Using VASP 6.6.1 with r2SCAN+D4, minimum direct gap and density were calculated for 9 crystals that contain silicon. The table gives the results. The mean atomic mass is not a calculated result. It follows directly from the formula.

| crystal | minimum direct gap (eV) | density (g/cm³) | mean atomic mass (u) |
|---|---|---|---|
| SiO2 (P3_221) | 6.9 | 2.678 | 20.03 |
| SiSe2 (CdI2 type) | 1.5 | 4.744 | 62.01 |
| SiS2 (P3_221) | 3.0 | 2.410 | 30.74 |
| SiC (zinc blende) | 5.1 | 3.247 | 20.05 |
| MgSiSb2 (Pna2_1) | 1.3 | 4.090 | 73.98 |
| MgSiN2 (I-42d) | 4.3 | 3.191 | 20.10 |
| SiSe2 (P3_221) | 2.1 | 4.099 | 62.01 |
| SiC (wurtzite) | 4.5 | 3.247 | 20.05 |
| SiO2 (P3_121) | 6.9 | 2.678 | 20.03 |

In SiO2 (P3_221) 6.9 eV, SiS2 3.0 eV, SiSe2 (P3_221) 2.1 eV, only one element changes, moving down its group, and each step lowers the minimum direct gap. In general, the minimum direct gap falls as the mean atomic mass rises, with a few departures. SiC (wurtzite) and SiO2 (P3_121) have nearly the same mean atomic mass (20.05 u and 20.03 u) but clearly different minimum direct gaps: 4.5 eV and 6.9 eV.